The data set covers 20 crystals of the CsCl type. For each crystal it gives density, density of states near the Fermi level and lattice parameter a, calculated with r2SCAN+D3(BJ) using GPAW.

```
crystal,density (g/cm³),DOS within 0.2 eV of the Fermi level (states/eV per atom),a (Å)
HgCl,8.545,0.9,3.5797
SrMg,2.567,0.9,4.1678
BiI,8.642,0.8,4.0112
SrCd,5.177,0.7,4.0034
SrHg,7.767,0.6,3.9498
SrIn,5.161,0.5,4.0234
SrTl,7.396,0.5,4.0322
LiMg,1.320,0.4,3.3998
InAg,9.148,0.4,3.4320
GaAg,8.725,0.3,3.2332
HgI,8.952,0.3,3.9310
LiPb,8.239,0.3,3.5077
LiHg,9.803,0.3,3.2759
MgCu,4.925,0.3,3.0940
LiIn,5.444,0.3,3.3363
MgAu,10.694,0.3,3.2510
MgAg,6.250,0.3,3.2748
PbS,8.461,0.2,3.6077
CdAg,10.021,0.2,3.3172
ZnAg,9.462,0.2,3.1211
```

Crystals with a larger lattice parameter a mostly have a higher density of states near the Fermi level as well. PbS and GaAg are one exception to this. The lattice parameter a of PbS is larger (3.6077 Å against 3.2332 Å). Its density of states near the Fermi level is lower (0.2 states/eV per atom against 0.3 states/eV per atom). The mean lattice parameter a is 4.0353 Å for the 5 crystals that contain strontium. For the remaining crystals it is 3.4248 Å.